## Defect formation energy and density of states near the Fermi level of point defects in crystals that contain selenium

Listed are 10 point defects in crystals that contain selenium and their defect formation energy and density of states near the Fermi level. The calculations used r2SCAN+D3(BJ) and were carried out in VASP 6.6.1.

| crystal | crystal structure | defect | defect formation energy (eV) | DOS within 0.4 eV of the Fermi level (states/eV per atom) |
|---|---|---|---|---|
| ZrPtTeSe3 | P3m1 | Zr-on-Pt antisite, cell of 24 atoms | -1.841 | 0.20 |
| GeSeS | P-3m1 | S vacancy, cell of 53 atoms | 1.484 | 0.20 |
| TaSnSe4 | P2/m | Sn vacancy, cell of 23 atoms | 1.774 | 0.23 |
| Bi3Se4 | R-3m | Bi-on-Se antisite (3-fold site), cell of 28 atoms | -0.364 | 0.27 |
| PtTeSe | P3m1 | Se-on-Te antisite, cell of 27 atoms | 0.045 | 0.28 |
| NbW2MoSe8 | P-6m2 | Se-on-W antisite, cell of 36 atoms | 4.626 | 0.28 |
| Pt5Te2Se8 | P-3m1 | Se vacancy (site 4 of 4), cell of 44 atoms | 2.042 | 0.31 |
| Hf2TeSe2S | Pm | Se vacancy (site 1 of 2), cell of 23 atoms | 3.818 | 0.32 |
| HfTaTeSe3 | Pm | Se vacancy (site 4 of 6), cell of 23 atoms | 3.964 | 0.47 |
| TaWSeS3 | P3m1 | S-on-W antisite, cell of 24 atoms | 5.768 | 0.48 |

Where the density of states near the Fermi level is higher, the defect formation energy is mostly higher too. Not every crystal fits. The Bi-on-Se antisite in Bi3Se4 has the higher density of states near the Fermi level (0.27 states/eV per atom, against 0.20 states/eV per atom for the S vacancy in GeSeS) but the lower defect formation energy (-0.364 eV, against 1.484 eV). The Se-on-Te antisite in PtTeSe and the Sn vacancy in TaSnSe4 form a further exception. For the Se-on-Te antisite in PtTeSe the density of states near the Fermi level is 0.28 states/eV per atom and for the Sn vacancy in TaSnSe4 it is 0.23 states/eV per atom, so the Se-on-Te antisite in PtTeSe has the higher density of states near the Fermi level. Even so, the defect formation energy of the Se-on-Te antisite in PtTeSe, 0.045 eV, is lower than that of the Sn vacancy in TaSnSe4, 1.774 eV. Splitting the table helps here. The 3 crystals that contain platinum have a mean defect formation energy of 0.082 eV, the others one of 3.010 eV.

These energies are for neutral defects. The pure elements serve as the source and sink of atoms.